Calculated surface energy, density of states near the Fermi level and work function for films with (100) faces

I ran PBE calculations in GPAW 26.7.0 for 9 films with (100) faces, and the table collects their surface energy, density of states near the Fermi level and work function.

```
crystal	crystal structure	film	surface energy (J/m²)	DOS within 0.2 eV of the Fermi level (states/eV per atom)	work function (eV)
Ni3Pd(100)	Pmmn	4.2 Å	1.60	1.8	5.02
ZrCoP2(100)	P4/nmm	7.2 Å	1.74	0.7	4.52
TaWN2(100)	Imm2	8.8 Å	2.22	0.4	4.44
TiWO4(100)	I-4m2	5.9 Å	1.18	0.6	4.38
GaAu(100)	Pnma	6.2 Å	0.71	0.4	4.34
Mn2SiGe(100)	P2_1	9.2 Å	1.49	0.6	4.29
LaRuSi3(100)	I4mm	4.3 Å	1.31	0.6	4.10
NaAlGe(100)	P4/nmm	6.3 Å	0.60	0.3	3.67
SrCa5(100)	C2/m	13.0 Å	0.44	1.5	2.89
```

As a rule, the larger the work function, the higher the surface energy, although the trend is not strict. Ni3Pd(100) does not fit the trend. Compared with TaWN2(100), its work function is larger (5.02 eV against 4.44 eV), while its surface energy is lower (1.60 J/m² against 2.22 J/m²). A further case is TiWO4(100) compared with Mn2SiGe(100). Its work function is larger (4.38 eV versus 4.29 eV), and still the surface energy comes out lower for TiWO4(100), at 1.18 J/m² against 1.49 J/m² for Mn2SiGe(100). Work function ranges from 2.89 eV for SrCa5(100) up to 5.02 eV for Ni3Pd(100).